Density, mean nearest-neighbour distance and net spin moment per atom of crystals of space group Pmm2

Values of density, mean nearest-neighbour distance and net spin moment per atom for 10 crystals of space group Pmm2 follow. They were calculated with PBE in the unnamed code. Volumes from PBE tend to be slightly too large, which makes the densities slightly too low. Whether all of these crystals can be made does not follow from the calculations. Some are known only on paper.

| crystal | density (g/cm³) | mean nearest-neighbour distance (Å) | net moment per atom (μB) |
|---|---|---|---|
| NbCo2Ni | 8.92 | 2.4636 | 0.58 |
| TaNb2Co8Ni | 10.25 | 2.5640 | 0.30 |
| TaNbAl4Co6 | 7.96 | 2.5413 | 0.33 |
| In4CoNi5AgPd | 8.37 | 2.5707 | 0.11 |
| Co5Rh | 9.51 | 2.4907 | 1.50 |
| TaCo8NiMo2 | 10.63 | 2.5222 | 0.20 |
| MnFe2Ni7Pt2 | 11.04 | 2.5217 | 1.23 |
| MnFeNiPt | 11.47 | 2.6010 | 0.00 |
| Mn2FeCo3Ni6 | 8.56 | 2.4996 | 1.41 |
| ScHf2V | 9.09 | 2.9872 | 0.24 |

Where the net spin moment per atom is larger, the mean nearest-neighbour distance is mostly smaller. Compared with TaCo8NiMo2, TaNb2Co8Ni has the larger net spin moment per atom (0.30 μB against 0.20 μB), yet its mean nearest-neighbour distance of 2.5640 Å is larger than the 2.5222 Å of TaCo8NiMo2. Mn2FeCo3Ni6 and NbCo2Ni also depart from the tendency: the net spin moment per atom of Mn2FeCo3Ni6 is larger (1.41 μB against 0.58 μB), but its mean nearest-neighbour distance is larger (2.4996 Å against 2.4636 Å). Co5Rh has the largest net spin moment per atom (1.50 μB), MnFeNiPt the smallest net spin moment per atom (0.00 μB).